### Density and volume per atom of crystals that contain cadmium

Calculations with PBE, run in VASP, supplied the density and volume per atom of the 11 crystals that contain cadmium collected in the table below. The mean atomic mass listed in the table is not a result of the calculations. It follows directly from the chemical formula.

| crystal | structure | mean atomic mass (u) | density (g/cm³) | volume per atom (Å³) |
|---|---|---|---|---|
| Be3CdO4 | P-6m2 | 25 | 4.94 | 8.6 |
| CdO5 | P-6m2 | 32 | 3.19 | 16.7 |
| Mg2CdS3 | P-1 | 43 | 3.77 | 18.9 |
| BeCd2O | P6/mmm | 62 | 5.31 | 19.5 |
| Cd3S | Cu3Au type | 92 | 6.91 | 22.2 |
| BeCd3S2 | P6/mmm | 68 | 4.45 | 25.6 |
| CdS | R3m | 72 | 4.59 | 26.1 |
| CdSnAs2 | I-42d | 95 | 5.36 | 29.5 |
| CdSe4 | I4/m | 86 | 4.72 | 30.1 |
| BeCd2Te3 | P1 | 103 | 5.49 | 31.1 |
| Na2Hf2Cd | I4/mmm | 103 | 4.56 | 37.5 |

As a rule, crystals with a larger volume per atom here also have a higher mean atomic mass, though the pattern is not without exceptions. The trend does not always hold. CdS has a larger volume per atom than Cd3S (26.1 Å³ against 22.2 Å³), yet its mean atomic mass is lower: 72 u compared with 92 u. Averaged over the 3 crystals that contain oxygen, the volume per atom comes to 14.9 Å³. The remaining crystals average 27.6 Å³. The largest volume per atom in the table belongs to Na2Hf2Cd, at 37.5 Å³, while Be3CdO4 sits at the other end with 8.6 Å³.